Here we collect the bulk modulus, volume per atom and shear modulus of 9 crystals of space group P1. The values come from calculations with PET-OMat-S, run in UPET. Unlike the other columns, the mean atomic mass is not computed. It is fixed by the formula.

| crystal | mean atomic mass (u) | bulk modulus (GPa) | volume per atom (Å³) | shear modulus (GPa) |
|---|---|---|---|---|
| Li2CuWMoO8 | 37 | 79 | 11.203 | 45.2 |
| Li2AlInSeS3 | 41 | 39 | 22.532 | 19.3 |
| Al3Ga3AsP5 | 43 | 76 | 21.304 | 46.9 |
| Li6Sb2Se5S | 51 | 22 | 23.002 | 17.0 |
| Al4Co2CuPt | 61 | 151 | 13.145 | 70.5 |
| Zn4TeSeS2 | 67 | 57 | 23.240 | 27.6 |
| Ga6Sb2AsP3 | 69 | 59 | 24.115 | 39.2 |
| Sr4Ca2Li3Pt3 | 86 | 20 | 31.232 | 12.0 |
| Al8Ag3Au4Pt | 95 | 96 | 17.310 | 26.9 |

In most cases, a higher bulk modulus comes with a higher shear modulus. An exception is Al8Ag3Au4Pt. Its bulk modulus of 96 GPa is higher than the 76 GPa of Al3Ga3AsP5. Its shear modulus of 26.9 GPa is lower than the 46.9 GPa of Al3Ga3AsP5. Al4Co2CuPt has the highest shear modulus in the table, 70.5 GPa. Sr4Ca2Li3Pt3 has the lowest, 12.0 GPa.